The minimum optical phonon frequency, maximum zone-centre phonon frequency without LO shift and mean nearest-neighbour distance of 6 crystals that contain selenium were calculated with r2SCAN by means of VASP 6.6.1. The values are reported in the table below.

| crystal | min. optical phonon at Γ (cm⁻¹) | max. phonon at Γ, no LO shift (cm⁻¹) | mean nearest-neighbour distance (Å) |
|---|---|---|---|
| Sn2PbSe3 (P-3m1) | -47 | 158.2 | 3.0234 |
| CdHgTeSe (P3m1) | 21 | 172.3 | 2.7225 |
| WSe3 (P6/mmm) | -97 | 264.7 | 2.4630 |
| Cd3HgSe2S2 (P3m1) | 23 | 284.6 | 2.5915 |
| Sb2TeSeS (Cc) | 30 | 319.6 | 2.5908 |
| AlAgSeS (R3m) | 44 | 547.8 | 2.3167 |

The maximum zone-centre phonon frequency without LO shift and the mean nearest-neighbour distance are broadly related in the opposite sense, a higher maximum zone-centre phonon frequency without LO shift usually going with a smaller mean nearest-neighbour distance. The tendency does not hold for Cd3HgSe2S2 and WSe3. Here Cd3HgSe2S2 has the higher maximum zone-centre phonon frequency without LO shift (284.6 cm⁻¹, against 264.7 cm⁻¹ for WSe3), but its mean nearest-neighbour distance, 2.5915 Å, is larger than the 2.4630 Å found for WSe3. Among the crystals listed, Sn2PbSe3 has the largest mean nearest-neighbour distance, at 3.0234 Å, whereas the smallest mean nearest-neighbour distance, 2.3167 Å, belongs to AlAgSeS.

In the table, imaginary phonon frequencies are listed as negative values, and any such value indicates that the structure is not stable in the form considered.